The table lists 9 crystals of space group P-3m1 that contain gold. For each, it gives the formation energy, c-axis product of resistivity and mean free path, c-axis Drude plasma energy and shear modulus. The values were calculated with PBEsol in VASP 6.6.1.

```
crystal   formation energy (eV/atom)  c-axis product of resistivity and mean free path (×10⁻¹⁶ Ω m²)  c-axis Drude plasma energy (eV)  shear modulus (GPa)
AuRhSn2                       -0.370                                                            18.4                             5.03                38.15
MgZn2Au3                      -0.362                                                            11.8                             7.15                31.58
CoAuSn2                       -0.188                                                            23.2                             3.73                47.91
CuAuSn2                       -0.147                                                            11.8                             6.99                31.99
AgAuSn2                       -0.130                                                            14.3                             6.18                21.73
In2CuAu                       -0.119                                                             8.5                             7.70                18.21
CdAg2Au                       -0.036                                                            10.5                             7.96                28.91
CuAuGe2                        0.004                                                            11.8                             6.62                29.14
Ag2AuSn                        0.041                                                            10.3                             7.74                22.43
```

The highest shear modulus belonged to CoAuSn2. It came to 47.91 GPa. The lowest belonged to In2CuAu, at 18.21 GPa. A higher shear modulus generally went with a larger c-axis product of resistivity and mean free path. This was a tendency, not a strict rule. MgZn2Au3 went against this. Its shear modulus was higher than that of AgAuSn2 (31.58 GPa against 21.73 GPa). Yet its c-axis product of resistivity and mean free path was smaller: 11.8 ×10⁻¹⁶ Ω m² against 14.3 ×10⁻¹⁶ Ω m². The 3 crystals that contain silver had a mean shear modulus of 24.36 GPa. The others averaged 32.83 GPa.